# Calculated effective hole mass and band gap for a set of sheets that contain tellurium

Here are the calculated effective hole mass and band gap for 6 sheets that contain tellurium, obtained with LDA in CP2K. Structure relaxation was done earlier, with PBE+D3(BJ).

```
crystal,form,hole mass (mₑ),band gap (eV)
CuTe2Cl,2 layers,1.507,0.521
InBi2SbTe4S2,single layer,0.639,0.697
Sb2Te3,2 layers,0.593,0.504
BiSbTe3,3 layers,0.447,0.341
InBi2SbTe6,2 layers,0.282,0.312
CrSiTe3,2 layers,0.250,0.480
```

The band gap is largest for InBi2SbTe4S2 (0.697 eV) and smallest for InBi2SbTe6 (0.312 eV). In most cases, the crystal with the larger effective hole mass also has the larger band gap. Not every pair follows the tendency. CuTe2Cl has a larger effective hole mass than InBi2SbTe4S2 (1.507 mₑ against 0.639 mₑ), yet its band gap of 0.521 eV is smaller than the 0.697 eV of InBi2SbTe4S2.